Band gap on the k-point mesh and volume per atom in crystals of four elements, computed values

For 10 crystals of four elements, band gap on the k-point mesh and volume per atom were computed using PBE+U in VASP, and the results are collected below. A gap below 0.1 eV counts as zero.

```
crystal      structure  gap on the k-point mesh (eV)  volume per atom (Å³)
Gd2Fe5B2C2        C2/m                           0.0                  12.0
Li2GaCoF7         Imma                           3.3                  12.1
Li2FeS2O8       P2_1/c                           4.5                  12.3
V4CrFe3O16          C2                           2.0                  12.6
MnPb4As3O13        R3m                           0.0                  12.9
BaCo2B2O6       I4/mcm                           2.1                  14.4
VCuSb2O6        P2_1/c                           0.9                  15.2
Gd2ErAl9Ni6     P6/mmm                           0.0                  16.0
KCrSnO4             Cc                           1.4                  18.3
KCrTlO3           Cmcm                           1.0                  18.8
```

Of all entries, KCrTlO3 has the largest volume per atom (18.8 Å³) and Gd2Fe5B2C2 the smallest (12.0 Å³). Within this set, the volume per atom cannot be read off from the band gap on the k-point mesh. Mean volume per atom: 12.3 Å³ for the 3 crystals that contain iron, 15.4 Å³ for all others.